Calculations with PBE in CP2K 2026.2 give the band gaps of the 10 crystals with the wurtzite structure listed below. Before these calculations, all structures were relaxed with a different method, r2SCAN. Unlike the other columns, the mean atomic mass comes from the chemical formula, not from the calculations.

\begin{tabular}{lrr}
\hline
crystal & band gap (eV) & mean atomic mass (u) \\
\hline
TaN & 0.00 & 97.5 \\
NbN & 0.00 & 53.5 \\
TaAs & 0.00 & 127.9 \\
HgSe & 0.00 & 139.8 \\
HgS & 0.00 & 116.3 \\
SiSn & 0.26 & 73.4 \\
CdS & 1.14 & 72.2 \\
ZnSe & 1.30 & 72.2 \\
AlP & 2.10 & 29.0 \\
SiC & 2.34 & 20.0 \\
\hline
\end{tabular}

As a rule, though not without exceptions, a higher mean atomic mass goes with a smaller band gap in this table. SiSn and NbN go against the tendency. With 73.4 u against 53.5 u, the mean atomic mass of SiSn is higher, while its band gap, 0.26 eV, is larger than that of NbN, 0.00 eV. SiSn and ZnSe have nearly the same mean atomic mass, 73.4 u and 72.2 u, but clearly different band gaps: 0.26 eV and 1.30 eV.